## Crystals of 5 elements: band gap and effective hole mass

For 17 crystals of 5 elements, I calculated band gap and effective hole mass with r2SCAN in VASP 6.6.1, and the table collects them.

| crystal | band gap (eV) | hole mass (mₑ) |
|---|---|---|
| GaIn4BAs3P3 (Cm) | 0.56 | 0.106 |
| Zn4Sn4Sb2AsP5 (P1) | 0.57 | 0.117 |
| Ga6Cu2As3PTe4 (Fmm2) | 0.43 | 0.138 |
| AlIn5SbAs3P2 (P1) | 0.55 | 0.139 |
| AlGa2In2As3P2 (Cm) | 1.05 | 0.177 |
| ZnCd4HgTe3Se3 (Cm) | 0.52 | 0.189 |
| Al2In2SbAsP2 (Pm) | 0.81 | 0.194 |
| Al4Ga2SbAs3P2 (P1) | 1.51 | 0.252 |
| Cd3Pb9Te6Se4S2 (C2/m) | 0.82 | 0.320 |
| Zn3CdTeSeS2 (Cm) | 0.92 | 0.333 |
| Al5Ga2InAs2P6 (P1) | 1.82 | 0.343 |
| Zn2Cu4SiGeS8 (C2) | 1.26 | 0.704 |
| Sc2NbPb4BiO12 (Pmm2) | 1.12 | 0.721 |
| KNaH2SeS (Pm) | 3.21 | 0.968 |
| NaLaZrHfO6 (I-4) | 4.37 | 1.225 |
| TiSi2Ge4SnO16 (Pmm2) | 2.20 | 1.395 |
| MgAl2Ga2CdO8 (Imm2) | 3.48 | 2.430 |

The largest band gap in the table belongs to NaLaZrHfO6 at 4.37 eV, and the smallest to Ga6Cu2As3PTe4 at 0.43 eV. There is a tendency for effective hole mass and band gap to rise together: where the effective hole mass is larger, the band gap is usually larger too. Not every crystal follows the trend. For ZnCd4HgTe3Se3 the effective hole mass is 0.189 mₑ, larger than the 0.117 mₑ of Zn4Sn4Sb2AsP5, and still its band gap (0.52 eV) is smaller than that of Zn4Sn4Sb2AsP5 (0.57 eV). The same thing happens with Ga6Cu2As3PTe4 and GaIn4BAs3P3. Although Ga6Cu2As3PTe4 has a larger effective hole mass (0.138 mₑ vs. 0.106 mₑ), its band gap is smaller, with 0.43 eV for Ga6Cu2As3PTe4 against 0.56 eV for GaIn4BAs3P3.